### Table of band gaps for crystals that contain oxygen

I calculated the band gaps for 13 crystals that contain oxygen with PBE+D3(BJ), using ABINIT, and list the results below. Before these calculations, I relaxed all structures with PBE. I did not calculate the mean atomic mass. It follows from the chemical formula.

| crystal | band gap (eV) | mean atomic mass (u) |
|---|---|---|
| Sr4Sb2O (I4/mmm) | 1.02 | 87.14 |
| NaBiO2 (P4mm) | 1.21 | 65.99 |
| La2O3 (P-3m1) | 3.84 | 65.16 |
| Sr4P2O (I4/mmm) | 1.24 | 61.20 |
| NaBiO3 (R-3) | 1.11 | 55.99 |
| Sr2In2O5 (Ima2) | 1.02 | 53.88 |
| SnO2 (P3_221) | 1.87 | 50.24 |
| MgZn2O3 (P3m1) | 1.29 | 33.84 |
| MgZnO2 (P4/mmm) | 1.53 | 30.42 |
| Li7AuO4 (R-3m) | 2.57 | 25.80 |
| MgO (rock salt) | 4.53 | 20.15 |
| BeSO4 (F-43m) | 6.12 | 17.51 |
| LiO (P6_3/mmc) | 2.05 | 11.47 |

The 3 crystals that contain strontium have a mean band gap of 1.09 eV, against 2.61 eV for the others. Crystals with a larger band gap mostly have a lower mean atomic mass. La2O3 and MgZn2O3 go against this: La2O3 has the larger band gap of the two (3.84 eV against 1.29 eV), yet its mean atomic mass is higher (65.16 u against 33.84 u).